**Effective electron mass, minimum direct gap and formation energy of crystals that contain bismuth**

Each row of the table is one of 13 crystals that contain bismuth, and the columns give the effective electron mass, minimum direct gap and formation energy. All values come from calculations with r2SCAN, run in the unnamed code.

```
crystal,electron mass (mₑ),minimum direct gap (eV),formation energy (eV/atom)
LaAl2BiO6 (R32),0.33,3.322,-2.9266
LiTi2BiO6 (R3),1.66,3.247,-2.6444
KHf2BiO6 (I-42m),0.47,2.895,-2.8321
Ca2TaBiO6 (Pmm2),2.22,2.372,-2.5707
NbPb2BiO6 (Amm2),0.59,2.210,-1.7842
NaBiO2 (R-3m),0.36,1.942,-1.3589
LiBiO2 (R-3m),0.41,1.843,-1.3519
KPb2BiO6 (I-42m),2.66,1.250,-1.1075
Li2BiSbO6 (P4/m),0.31,1.210,-1.3941
Cs3Bi (Fm-3m),0.16,1.185,-0.4987
K2TaBiO6 (Fm-3m),0.27,1.171,-2.0747
Na6BiSb (P-6m2),0.08,0.564,-0.5378
CaZnBiF (P4/nmm),0.18,0.537,-1.7735
```

As a general tendency, the formation energy is lower where the minimum direct gap is larger. NaBiO2 and K2TaBiO6 go against this tendency. The minimum direct gap of NaBiO2 (1.942 eV) is larger than that of K2TaBiO6 (1.171 eV), yet its formation energy (−1.3589 eV/atom) is higher than the formation energy of K2TaBiO6 (−2.0747 eV/atom). The formation energy ranges from −2.9266 eV/atom for LaAl2BiO6 to −0.4987 eV/atom for Cs3Bi. Although Cs3Bi and K2TaBiO6 are almost equal in minimum direct gap (1.185 eV against 1.171 eV), the formation energy of Cs3Bi is −0.4987 eV/atom and that of K2TaBiO6 is −2.0747 eV/atom. The 10 crystals that contain oxygen have a mean formation energy of −2.0045 eV/atom, and the others one of −0.9367 eV/atom.